Calculated work function and density of states near the Fermi level of films with (11-20) faces

Listed below are the calculated work function and density of states near the Fermi level of 16 films with (11-20) faces. All values come from r2SCAN calculations carried out in VASP. The crystal structures had been relaxed with PBE before these calculations.

```
crystal          crystal structure    film  work function (eV)  DOS within 0.2 eV of the Fermi level (states/eV per atom)
RhRu(11-20)                   R-3m   4.0 Å                 4.4                                                        1.5
Ti(11-20)                   P6/mmm  11.4 Å                 4.5                                                        1.3
RuMo(11-20)                WC type   5.5 Å                 4.4                                                        1.1
Ru2N(11-20)                   R-3m   6.9 Å                 5.6                                                        1.0
Co2Ir(11-20)             CdI2 type   5.3 Å                 4.7                                                        0.9
AlRuW(11-20)                  P3m1   4.2 Å                 4.0                                                        0.9
Ti2SnC(11-20)             P6_3/mmc   6.3 Å                 3.6                                                        0.8
NiAuSn2(11-20)               P-3m1   8.4 Å                 4.6                                                        0.7
FeCo(11-20)                WC type   6.2 Å                 4.2                                                        0.7
TaWN2(11-20)                 P-6m2   5.8 Å                 4.6                                                        0.6
ZrAl(11-20)                WC type   6.1 Å                 3.0                                                        0.6
BaSi2(11-20)             CdI2 type   6.1 Å                 3.3                                                        0.5
Ni2PtSi6(11-20)              P-3m1   5.9 Å                 5.0                                                        0.5
VWCN(11-20)                    R3m   6.1 Å                 4.3                                                        0.4
Cu3AgPt(11-20)                 R3m   5.5 Å                 4.4                                                        0.4
CaAlSi(11-20)                P-6m2  12.6 Å                 4.3                                                        0.3
```

The density of states near the Fermi level ranges from 0.3 states/eV per atom for CaAlSi(11-20) to 1.5 states/eV per atom for RhRu(11-20). The work function and the density of states near the Fermi level show no clear relation in this table.